The table lists the band gap, energy above the bulk and mean nearest-neighbour distance of 12 sheets that contain lead. All values were calculated with rVV10 in the unnamed plane-wave code.

\begin{tabular}{lrrrr}
\hline
crystal & form & band gap (eV) & energy above the bulk (J/m²) & mean nearest-neighbour distance (Å) \\
\hline
PbSeO3 & 3 layers & 2.8 & 1.0 & 1.88 \\
Ti2PbBiO6 & 2 layers & 0.0 & 0.4 & 2.02 \\
Si6GeSn2PbC6 & single layer & 0.0 & 0.4 & 2.03 \\
ZnPbO2 & single layer & 1.6 & 0.4 & 2.12 \\
SiPbTeC & 2 layers & 0.3 & 0.3 & 2.16 \\
SnPb3O4 & single layer & 2.3 & 0.5 & 2.29 \\
SnPb5O6 & 2 layers & 1.5 & 0.5 & 2.30 \\
PbO & 3 layers & 1.6 & 0.5 & 2.36 \\
PbSnS2 & 5 layers & 0.0 & 0.7 & 2.68 \\
SnPbTeSe2 & single layer & 0.0 & 0.5 & 2.88 \\
CdPbTe2 & 3 layers & 0.0 & 1.1 & 2.93 \\
PbBr2 & 5 layers & 2.3 & 0.2 & 3.08 \\
\hline
\end{tabular}

No consistent relation between the mean nearest-neighbour distance and the band gap appears in this set. ZnPbO2 and SiPbTeC have nearly the same mean nearest-neighbour distance: 2.12 Å and 2.16 Å. Their band gap differs clearly: 1.6 eV and 0.3 eV. The largest mean nearest-neighbour distance belongs to PbBr2, at 3.08 Å. The smallest mean nearest-neighbour distance belongs to PbSeO3, at 1.88 Å.